Calculation of maximum atomic spin moment and substitution energy for cobalt-doped crystals

Calculated values of the maximum atomic spin moment and substitution energy are reported here for 6 cobalt-doped crystals. All calculations were carried out in VASP at the PBE level.

```
crystal    crystal structure                      defect  max. spin moment of an atom (μB)  substitution energy (eV)
Li3Al2Pd3               Pmm2  Co-doped, cell of 32 atoms                             1.261                     1.355
AlNiAg                  I4mm  Co-doped, cell of 27 atoms                             0.610                     0.552
Cu                       fcc  Co-doped, cell of 27 atoms                             0.932                     0.581
Ni3Pt             Cu3Au type  Co-doped, cell of 32 atoms                             1.885                     0.396
NaMnO2                  P2/c  Co-doped, cell of 32 atoms                             3.480                     2.385
Pd2Pt                  P-3m1  Co-doped, cell of 24 atoms                             2.190                     0.159
```

The maximum atomic spin moment does not follow the substitution energy in any clear way here. The largest maximum atomic spin moment in the table is found for Co-doped NaMnO2 (3.480 μB), the smallest for Co-doped AlNiAg (0.610 μB). The energies listed are those of neutral defects, with the atoms added or removed taken from or given to the pure elements.